Crystals of space group Pc that contain oxygen: lattice parameter b and density

Below are the lattice parameter b and density of 18 crystals of space group Pc that contain oxygen. They come from r2SCAN calculations in VASP 6.6.1.

| crystal | b (Å) | density (g/cm³) |
|---|---|---|
| HfWO4 | 5.043 | 10.8 |
| LuTaO4 | 5.109 | 9.5 |
| ZrWO4 | 5.054 | 8.4 |
| TiWO4 | 4.883 | 8.1 |
| HfVO4 | 4.911 | 7.7 |
| ScTaO4 | 5.083 | 7.4 |
| ZnCdSiGeO6 | 5.117 | 6.7 |
| ScIn3O6 | 5.589 | 6.6 |
| ZnAg2SiO4 | 5.465 | 6.0 |
| WMoO6 | 5.375 | 5.8 |
| ZnAg2SiSO3 | 5.185 | 5.5 |
| ZrTiO4 | 4.960 | 5.1 |
| MgZn3O4 | 5.622 | 5.0 |
| Sc3InO6 | 5.527 | 4.9 |
| Li2AlGaO4 | 5.330 | 3.5 |
| Na2ZnSiO4 | 5.445 | 3.4 |
| SiGeO4 | 7.051 | 3.0 |
| Na2MgSiO4 | 5.482 | 2.7 |

Crystals with a larger lattice parameter b tend to have a lower density. Compare ScIn3O6 with Li2AlGaO4. The lattice parameter b of ScIn3O6 is larger, at 5.589 Å against 5.330 Å. But its density is higher, at 6.6 g/cm³ against 3.5 g/cm³. Likewise, ZnCdSiGeO6 has a larger lattice parameter b than ZrTiO4 (5.117 Å vs. 4.960 Å) but a higher density (6.7 g/cm³ vs. 5.1 g/cm³). The mean density is 8.3 g/cm³ among the 4 crystals that contain tungsten and 5.5 g/cm³ among the remaining ones.